# Grüneisen parameter, Poisson's ratio and volume per atom in crystals of space group C2/m

This table covers 7 crystals of space group C2/m. Its columns give the Grüneisen parameter, Poisson's ratio and volume per atom. The numbers come from PET-OMAD-S calculations run in UPET.

| crystal | Grüneisen parameter at 300 K | Poisson's ratio | volume per atom (Å³) |
|---|---|---|---|
| SrCaMg4Sb4 | 1.30 | 0.2382 | 28.639 |
| YTlTeS | 1.34 | 0.2589 | 28.464 |
| TaSb2 | 1.40 | 0.2264 | 22.145 |
| Na3LuY2S6 | 1.30 | 0.2537 | 21.814 |
| TaAs2 | 1.24 | 0.2409 | 17.710 |
| TaP2 | 0.96 | 0.2398 | 15.566 |
| TiO2 | 0.84 | 0.3506 | 11.794 |

Which crystal has the largest Grüneisen parameter? The answer is TaSb2, with 1.40. The smallest Grüneisen parameter is found for TiO2, with 0.84. Now compare the volume per atom with the Grüneisen parameter. Crystals with a larger volume per atom mostly have a larger Grüneisen parameter as well. This is a tendency, not a strict rule. Not every crystal follows this trend. Compare SrCaMg4Sb4 with TaSb2. SrCaMg4Sb4 has the larger volume per atom of the two, 28.639 Å³ against 22.145 Å³. Yet its Grüneisen parameter is smaller, 1.30 against 1.40.